**Calculated net spin moment per atom and degree of spin polarisation near the Fermi level for crystals that contain chromium**

This table covers net spin moment per atom and degree of spin polarisation near the Fermi level for 7 crystals that contain chromium. The numbers come from calculations. They were run in VASP with r2SCAN+rVV10. A separate method was used for the structures. They were relaxed with PBE first. One column is not computed: the mean atomic mass. It is taken from the formula.

```
crystal	net moment per atom (μB)	degree of spin polarisation (%)	mean atomic mass (u)
MnCrB8 (C2/m)	0.1	6.39	19
Hf2TiCrN4 (P2/m)	0.2	0.35	64
Hf2CrN3 (P-3m1)	0.4	9.25	75
TaCrSe4 (Cmmm)	0.5	52.22	91
CrAuSe2 (P-3m1)	0.8	39.68	102
Cr2BiP (P-6m2)	1.6	12.65	86
MnCrSb2 (P-3m1)	1.7	24.91	88
```

- Among these crystals, MnCrSb2 has the largest net spin moment per atom. MnCrB8 has the smallest one.
- The mean atomic mass and the net spin moment per atom tend to rise together. A higher mean atomic mass usually comes with a larger net spin moment per atom. Some crystals may not follow.
- TaCrSe4 and Cr2BiP break this trend. TaCrSe4 has the higher mean atomic mass of the two, 91 u against 86 u. Yet its net spin moment per atom is smaller: 0.5 μB against 1.6 μB.